# The mean nearest-neighbour distance, longitudinal speed of sound and transverse speed of sound of crystals that contain vanadium

The following table gives the calculated mean nearest-neighbour distance, longitudinal speed of sound and transverse speed of sound of 9 crystals that contain vanadium. The calculations were carried out with SevenNet-0 in SevenNet 0.13.0.

| crystal | mean nearest-neighbour distance (Å) | longitudinal speed of sound (km/s) | transverse speed of sound (km/s) |
|---|---|---|---|
| ZrV3 (Fm-3m) | 2.7364 | 4.9 | 1.488 |
| Na2V3Cl8 (R-3m) | 2.5547 | 3.5 | 1.696 |
| Hf3VC4 (Pm-3m) | 2.2756 | 6.4 | 3.624 |
| VWSiN (Pmm2) | 2.2152 | 6.1 | 2.296 |
| Hf3V2N5 (R-3m) | 2.1746 | 5.6 | 2.497 |
| ZrNbV2N4 (P4/mmm) | 2.1592 | 7.7 | 2.818 |
| VW7N8 (P3m1) | 2.1305 | 6.1 | 2.875 |
| HfTaVN3 (P-6) | 2.1230 | 5.4 | 2.230 |
| NbVAg2O6 (Fm-3m) | 2.0953 | 6.4 | 2.954 |

The longitudinal speed of sound ranges from 3.5 km/s for Na2V3Cl8 to 7.7 km/s for ZrNbV2N4. A tendency is seen for the longitudinal speed of sound to increase with the transverse speed of sound: crystals with a higher transverse speed of sound mostly show a higher longitudinal speed of sound. The tendency does not hold for Hf3VC4 and ZrNbV2N4. Here Hf3VC4 has the higher transverse speed of sound (3.624 km/s, against 2.818 km/s for ZrNbV2N4), but its longitudinal speed of sound, 6.4 km/s, is lower than the 7.7 km/s found for ZrNbV2N4.